The table below lists the volume per atom and minimum optical phonon frequency of 6 crystals of space group P4/mmm, calculated with PBEsol in VASP 6.6.1. The mean atomic mass in the table is not a calculated result but follows directly from the chemical formula.

```
crystal	volume per atom (Å³)	min. optical phonon at Γ (cm⁻¹)	mean atomic mass (u)
NbCu	14.6	180	78.23
Al2CoW	13.2	118	74.18
Zr2Fe4SnC	12.9	-319	67.07
Co2IrSi3	11.3	60	65.72
BaZr2SnO6	14.4	-145	53.45
CaZr2PbO6	14.0	-160	52.57
```

Among the entries, NbCu has the highest minimum optical phonon frequency, at 180 cm⁻¹, and Zr2Fe4SnC has the lowest minimum optical phonon frequency, at -319 cm⁻¹. The data suggest that minimum optical phonon frequency and mean atomic mass are linked, in the sense that a higher mean atomic mass is mostly found together with a higher minimum optical phonon frequency. The trend does not hold for all pairs. The minimum optical phonon frequency of BaZr2SnO6 is higher than that of Zr2Fe4SnC (-145 cm⁻¹ against -319 cm⁻¹), but its mean atomic mass is lower (53.45 u against 67.07 u).

Negative entries in the phonon frequency table represent imaginary frequencies. Their presence shows that the structure, as given, is not stable.